# Formation energy, volume per atom and band gap of crystals that contain scandium, computed values

The formation energy, volume per atom and band gap of the 17 crystals that contain scandium in the following table are calculated values, obtained with SCAN as implemented in VASP. Unlike the other columns, the mean atomic mass is derived from the formula rather than calculated.

```
crystal              mean atomic mass (u)  formation energy (eV/atom)  volume per atom (Å³)  band gap (eV)
ScAl2InO6 (Cm)                       31.0                       −3.01                 11.03           2.94
Sc2AlBiO6 (P-6m2)                    42.2                       −2.80                 12.92           2.33
ScAlN2 (R-3m)                        25.0                       −1.79                  9.81           1.14
Sc3GaN4 (R-3m)                       32.6                       −1.69                 10.87           0.89
YSc3InN5 (Imm2)                      40.9                       −1.68                 12.30           0.98
Sc2AlGaN4 (I-4)                      30.3                       −1.45                 12.59           3.16
Sc3Al3Ga2Ir (P-62m)                  60.8                       −0.93                 17.40           0.00
Sc3InC (Pm-3m)                       52.3                       −0.87                 18.65           0.00
ScBN2 (P-4m2)                        20.9                       −0.87                  9.70           0.99
ScV2IN2 (P-6m2)                      50.3                       −0.82                 13.91           0.00
ScAuTe2 (R-3m)                      124.3                       −0.81                 32.34           0.40
Sc3GaC (Pm-3m)                       43.3                       −0.80                 17.87           0.00
Sc3Al3Ga2Ni (P-62m)                  46.0                       −0.77                 16.85           0.00
ScPt3B (Pm-3m)                      128.2                       −0.76                 14.70           0.00
Sc6FeSb2 (P-62m)                     63.2                       −0.59                 21.67           0.00
ScRu2 (P6_3/mmc)                     82.4                       −0.48                 15.98           0.00
ScZn3B (Pm-3m)                       50.4                        0.20                 14.45           0.00
```

At one end of the range stands ScAuTe2, whose volume per atom of 32.34 Å³ is the largest in the table, and at the other end ScBN2, with 9.70 Å³. In general, a larger volume per atom goes along with a higher mean atomic mass in this set.

This is not without exceptions. Sc3InC, whose volume per atom of 18.65 Å³ is larger than that of ScPt3B (14.70 Å³), has a mean atomic mass of 52.3 u, which is lower than the 128.2 u of ScPt3B. For the 6 crystals that contain nitrogen, the mean volume per atom comes to 11.53 Å³, and for the others to 17.62 Å³. Similar volumes per atom, 14.70 Å³ for ScPt3B and 14.45 Å³ for ScZn3B, go here with distinctly different mean atomic masses, 128.2 u and 50.4 u.